Calculations with MS2 in GPAW supplied the band gaps for the 6 crystals of space group P-4m2 that contain tin listed here. Relaxation of the crystal structures preceded these calculations and was carried out with PBEsol. The column for mean atomic mass stands apart from the others, since it is obtained from the formula alone.

| crystal | band gap (eV) | mean atomic mass (u) |
|---|---|---|
| HfSnO4 | 2.2 | 60.20 |
| SnSiO4 | 1.7 | 35.13 |
| SiSnC2 | 1.2 | 42.70 |
| SiGe2Sn | 0.4 | 73.01 |
| Ge2SnPb | 0.0 | 117.79 |
| SiGeSn6 | 0.0 | 101.62 |

Separating out the 3 crystals that contain germanium gives an average band gap of 0.1 eV for this group and 1.7 eV for all others. The table points to an inverse tendency: the band gap mostly declines as the mean atomic mass grows. The trend fails for HfSnO4 against SnSiO4: HfSnO4 leads in mean atomic mass (60.20 u against 35.13 u), but its band gap is larger (2.2 eV against 1.7 eV).